# Calculated minimum direct gap and effective hole mass of crystals of four elements

Below, the minimum direct gap and effective hole mass are listed for 12 crystals of four elements. These values were obtained from calculations with PBE in GPAW 26.7.0. The crystal structures had been relaxed with PBEsol before these calculations were made. The column with the mean atomic mass is given by the formula alone and is not a calculated result.

| crystal | structure | mean atomic mass (u) | minimum direct gap (eV) | hole mass (mₑ) |
|---|---|---|---|---|
| ScAl2InO6 | R3 | 31.0 | 3.59 | 1.970 |
| AlGa2In2N5 | Imm2 | 46.6 | 0.96 | 0.287 |
| MgBeCdS3 | P3m1 | 40.3 | 2.14 | 0.535 |
| BaZr2PbO6 | Amm2 | 62.3 | 3.83 | 1.430 |
| KAg2PS4 | I-42m | 51.8 | 1.83 | 0.725 |
| BaSrW2O8 | I-4 | 60.1 | 4.47 | 2.650 |
| Cs2CdPbCl6 | P4/mmm | 79.8 | 2.38 | 0.245 |
| MgCdH3F | Amm2 | 26.5 | 2.50 | 0.692 |
| LiNb2HO6 | R3 | 29.0 | 3.24 | 1.748 |
| Hf2GeSnO8 | Immm | 56.4 | 2.09 | 1.691 |
| MgSc4ZnO8 | F-43m | 28.4 | 3.66 | 1.106 |
| AlGa2In3N6 | Cm | 49.6 | 0.75 | 0.289 |

The effective hole mass and the minimum direct gap broadly rise together: the crystals with a larger effective hole mass mostly have a larger minimum direct gap. Against this tendency, KAg2PS4 has a larger effective hole mass than Cs2CdPbCl6 (0.725 mₑ against 0.245 mₑ) and still a smaller minimum direct gap (1.83 eV against 2.38 eV). The 6 crystals that contain oxygen have a mean minimum direct gap of 3.48 eV, and the others one of 1.76 eV.